Crystals that contain zinc, calculated maximum atomic spin moment, volume per atom and formation energy

Below are maximum atomic spin moment, volume per atom and formation energy for 9 crystals that contain zinc. These are calculated values, obtained with PBE+U in VASP.

| crystal | structure | max. spin moment of an atom (μB) | volume per atom (Å³) | formation energy (eV/atom) |
|---|---|---|---|---|
| Nb2Zn2Ni2O9 | P-3c1 | 1.79 | 11.3 | -2.21 |
| Gd6Zn15Cd8 | Fm-3m | 6.97 | 20.5 | -0.20 |
| Eu6Zn23Sb | Fm-3m | 6.72 | 20.1 | -0.22 |
| Zn3FeO4 | Pmn2_1 | 3.71 | 12.6 | -1.69 |
| Mn2ZnGe2O7 | P-42_1m | 4.66 | 13.3 | -1.93 |
| CaEuZn3Ge6 | Cmcm | 6.71 | 20.5 | -0.30 |
| K3Zn2CoF9 | C2/m | 2.81 | 14.1 | -2.78 |
| Cs2Zn2CoO4 | C2/c | 2.64 | 17.5 | -1.53 |
| BaGdZn | Pnma | 7.10 | 33.4 | -0.02 |

- A higher formation energy tends to go with a larger volume per atom. This is a tendency, not a strict rule.
- The tendency does not hold for Zn3FeO4 and K3Zn2CoF9. Here Zn3FeO4 has the higher formation energy, -1.69 eV/atom against -2.78 eV/atom, but a smaller volume per atom, 12.6 Å³ against 14.1 Å³.
- The volume per atom ranges from 11.3 Å³ for Nb2Zn2Ni2O9 to 33.4 Å³ for BaGdZn.